## Crystals of space group Pm-3m and their calculated Fermi velocity, density and volume per atom

The table below lists the Fermi velocity, density and volume per atom of 9 crystals of space group Pm-3m, all calculated with r2SCAN+D3(BJ) in GPAW.

<table>
<tr><th>crystal</th><th>mean Fermi velocity (×10⁵ m/s)</th><th>density (g/cm³)</th><th>volume per atom (Å³)</th></tr>
<tr><td>Si</td><td>13.8</td><td>2.931</td><td>15.9</td></tr>
<tr><td>Bi</td><td>17.8</td><td>10.296</td><td>33.7</td></tr>
<tr><td>Sn</td><td>13.6</td><td>7.041</td><td>28.0</td></tr>
<tr><td>Sb</td><td>16.5</td><td>7.030</td><td>28.8</td></tr>
<tr><td>As</td><td>17.2</td><td>6.403</td><td>19.4</td></tr>
<tr><td>P</td><td>16.5</td><td>3.631</td><td>14.2</td></tr>
<tr><td>Te</td><td>15.9</td><td>6.717</td><td>31.5</td></tr>
<tr><td>In</td><td>14.4</td><td>7.017</td><td>27.2</td></tr>
<tr><td>Se</td><td>16.8</td><td>6.017</td><td>21.8</td></tr>
</table>

The volume per atom and the Fermi velocity do not appear to be related in any clear way here. Of all the crystals in the table, Bi has the highest Fermi velocity, 17.8 ×10⁵ m/s, and Sn the lowest, 13.6 ×10⁵ m/s.